Values of shear modulus, bulk modulus and lattice parameter b in crystals of space group Pc that contain oxygen

Below are 8 crystals of space group Pc that contain oxygen with their shear modulus, bulk modulus and lattice parameter b, each calculated with SevenNet-l3i5 using SevenNet 0.13.0.

| crystal | shear modulus (GPa) | bulk modulus (GPa) | b (Å) |
|---|---|---|---|
| HfWO4 | 71 | 213 | 5.187 |
| ZrWO4 | 67 | 206 | 5.232 |
| HfGeO4 | 88 | 197 | 4.944 |
| TiVO4 | 78 | 189 | 4.599 |
| ZrGeO4 | 81 | 186 | 4.992 |
| TiWO4 | 64 | 150 | 5.067 |
| ScTaO4 | 66 | 118 | 5.096 |
| Li2AlGaO4 | 50 | 88 | 5.390 |

In most pairs of crystals, the one with the higher shear modulus has the smaller lattice parameter b. Against the trend, the lattice parameter b of HfWO4 is larger than that of TiWO4, 5.187 Å against 5.067 Å, although its shear modulus is higher, 71 GPa against 64 GPa. The lattice parameter b neither rises nor falls all the way along TiWO4 5.067 Å, ZrWO4 5.232 Å, HfWO4 5.187 Å, where a single element descends its group. No crystal here exceeds Li2AlGaO4 in lattice parameter b (5.390 Å), and none falls below TiVO4 (4.599 Å).